Table of crystals of the CsCl type with their Fermi velocity, degree of spin polarisation near the Fermi level and density of states near the Fermi level

The following table collects calculated Fermi velocity, degree of spin polarisation near the Fermi level and density of states near the Fermi level for 9 crystals of the CsCl type. We obtain them with SCAN in VASP. PBEsol provides the relaxed crystal structures that these calculations start from.

```json
[
  {"crystal": "GdCd", "mean Fermi velocity (×10⁵ m/s)": 4.746, "degree of spin polarisation (%)": 1.31, "DOS within 0.2 eV of the Fermi level (states/eV per atom)": 0.6},
  {"crystal": "GdCu", "mean Fermi velocity (×10⁵ m/s)": 4.770, "degree of spin polarisation (%)": 16.81, "DOS within 0.2 eV of the Fermi level (states/eV per atom)": 0.8},
  {"crystal": "MnW", "mean Fermi velocity (×10⁵ m/s)": 4.166, "degree of spin polarisation (%)": 50.46, "DOS within 0.2 eV of the Fermi level (states/eV per atom)": 1.0},
  {"crystal": "CoCu", "mean Fermi velocity (×10⁵ m/s)": 3.785, "degree of spin polarisation (%)": 65.31, "DOS within 0.2 eV of the Fermi level (states/eV per atom)": 0.8},
  {"crystal": "CoNi", "mean Fermi velocity (×10⁵ m/s)": 4.108, "degree of spin polarisation (%)": 66.73, "DOS within 0.2 eV of the Fermi level (states/eV per atom)": 0.9},
  {"crystal": "FePt", "mean Fermi velocity (×10⁵ m/s)": 3.871, "degree of spin polarisation (%)": 72.15, "DOS within 0.2 eV of the Fermi level (states/eV per atom)": 1.0},
  {"crystal": "FePd", "mean Fermi velocity (×10⁵ m/s)": 3.619, "degree of spin polarisation (%)": 72.81, "DOS within 0.2 eV of the Fermi level (states/eV per atom)": 1.0},
  {"crystal": "CoPd", "mean Fermi velocity (×10⁵ m/s)": 4.468, "degree of spin polarisation (%)": 74.15, "DOS within 0.2 eV of the Fermi level (states/eV per atom)": 0.6},
  {"crystal": "FeNi", "mean Fermi velocity (×10⁵ m/s)": 3.390, "degree of spin polarisation (%)": 76.38, "DOS within 0.2 eV of the Fermi level (states/eV per atom)": 1.2}
]
```

Crystals with a higher degree of spin polarisation near the Fermi level mostly have a lower Fermi velocity. Compare CoPd with CoCu: the degree of spin polarisation near the Fermi level is 74.15 % for CoPd and 65.31 % for CoCu, while the Fermi velocity is 4.468 ×10⁵ m/s and 3.785 ×10⁵ m/s. So the crystal with the higher degree of spin polarisation near the Fermi level here has the higher Fermi velocity. On average, the degree of spin polarisation near the Fermi level is 73.78 % for the 3 crystals that contain iron and 45.80 % for the rest.